**Computed mean nearest-neighbour distance, surface energy and ionisation energy of films that contain silicon**

The mean nearest-neighbour distance, surface energy and ionisation energy in the following table were computed in the unnamed plane-wave code with r2SCAN, for 15 films that contain silicon.

| crystal | crystal structure | film | mean nearest-neighbour distance (Å) | surface energy (J/m²) | ionisation energy (eV) |
|---|---|---|---|---|---|
| SiO2(001) | P4_12_12 | 15.8 Å | 1.5952 | 2.21 | 8.34 |
| SiGeO4(100) | P2_1 | 4.3 Å | 1.6408 | 0.56 | 8.66 |
| SnSiO4(110) | C222_1 | 15.3 Å | 1.6808 | 0.61 | 8.67 |
| LiSiNO(100) | Pca2_1 | 13.1 Å | 1.6940 | 1.76 | 6.18 |
| LaTaSi2O8(100) | I-4m2 | 3.4 Å | 1.7175 | 0.95 | 6.91 |
| Lu2Si3N4O3(100) | P-42_1m | 3.8 Å | 1.7620 | 1.95 | 5.39 |
| MgGa2SiN4(100) | I-42m | 6.8 Å | 1.8097 | 3.52 | 6.01 |
| Si3GeSnC3(11-20) | P3m1 | 8.3 Å | 1.9433 | 0.92 | 4.61 |
| Cs2SiF6(110) | Fm-3m | 6.3 Å | 1.9912 | 0.18 | 8.11 |
| Si7C(010) | Cm | 3.6 Å | 2.0304 | 1.04 | 5.23 |
| CdSiP2(110) | I-42d | 14.0 Å | 2.3072 | 0.81 | 5.68 |
| Ag2SiSe3(100) | Cmc2_1 | 6.0 Å | 2.3687 | 0.16 | 5.63 |
| TiSi(100) | Pnma | 6.5 Å | 2.4355 | 2.43 | 2.96 |
| Ag2HgSiTe4(100) | I-42m | 12.6 Å | 2.6057 | 0.35 | 5.61 |
| Sr3SiO(100) | Pnma | 10.6 Å | 2.6353 | 0.64 | 1.89 |

Of all the crystals here, Sr3SiO(100) has the largest mean nearest-neighbour distance (2.6353 Å), while SiO2(001) has the smallest (1.5952 Å). Looking down the columns, the crystals with the higher ionisation energy usually have the smaller mean nearest-neighbour distance. Ag2SiSe3(100) and Si3GeSnC3(11-20) go against this. The ionisation energy of Ag2SiSe3(100) is higher (5.63 eV against 4.61 eV), but its mean nearest-neighbour distance is larger than that of Si3GeSnC3(11-20) (2.3687 Å against 1.9433 Å).